Using UPET and the PET-OMat-S+D3(BJ) method, we computed the volume per atom, Poisson's ratio and elastic constant C11 for 13 crystals that contain calcium, and the table gathers them in one place.

```json
[
  {"crystal": "BaCa2AsP (P4mm)", "volume per atom (Å³)": 35.333, "Poisson's ratio": 0.3690, "C11 (GPa)": 57},
  {"crystal": "CaLiH3 (cubic perovskite)", "volume per atom (Å³)": 8.922, "Poisson's ratio": 0.0775, "C11 (GPa)": 139},
  {"crystal": "CaMg2Se3 (P-3m1)", "volume per atom (Å³)": 21.658, "Poisson's ratio": 0.2168, "C11 (GPa)": 115},
  {"crystal": "CaLiSb (P4/nmm)", "volume per atom (Å³)": 23.703, "Poisson's ratio": 0.2002, "C11 (GPa)": 94},
  {"crystal": "Cs5SrCaP3 (I-4m2)", "volume per atom (Å³)": 37.600, "Poisson's ratio": 0.2772, "C11 (GPa)": 34},
  {"crystal": "CaTe2 (Pa-3)", "volume per atom (Å³)": 34.705, "Poisson's ratio": 0.3645, "C11 (GPa)": 51},
  {"crystal": "Ca6GeO8 (Fm-3m)", "volume per atom (Å³)": 13.906, "Poisson's ratio": 0.2293, "C11 (GPa)": 213},
  {"crystal": "Sr2CaGa3Sn3H3 (R3)", "volume per atom (Å³)": 20.804, "Poisson's ratio": 0.2187, "C11 (GPa)": 108},
  {"crystal": "Ca3BiCl3 (Pm-3m)", "volume per atom (Å³)": 30.401, "Poisson's ratio": 0.2539, "C11 (GPa)": 79},
  {"crystal": "CaH2 (fluorite)", "volume per atom (Å³)": 12.810, "Poisson's ratio": 0.2019, "C11 (GPa)": 106},
  {"crystal": "CaMg2S3 (P-3m1)", "volume per atom (Å³)": 18.769, "Poisson's ratio": 0.2280, "C11 (GPa)": 137},
  {"crystal": "Sr2CaGa3Si3H3 (R3)", "volume per atom (Å³)": 17.568, "Poisson's ratio": 0.1754, "C11 (GPa)": 151},
  {"crystal": "Ca6SeS5 (P-62m)", "volume per atom (Å³)": 23.194, "Poisson's ratio": 0.2306, "C11 (GPa)": 101}
]
```

Crystals with a larger volume per atom tend to have a higher Poisson's ratio as well. Compare CaLiSb and Ca6GeO8: the volume per atom is larger for CaLiSb (23.703 Å³, against 13.906 Å³), while the Poisson's ratio is lower (0.2002, against 0.2293). On average, the Poisson's ratio is 0.1684 for the 4 crystals that contain hydrogen and 0.2633 for the remaining ones. The highest Poisson's ratio belongs to BaCa2AsP (0.3690), while CaLiH3 has the lowest (0.0775).

It is worth keeping in mind that such calculations cannot tell whether every one of these crystals can be produced. Some of them are known only from theory.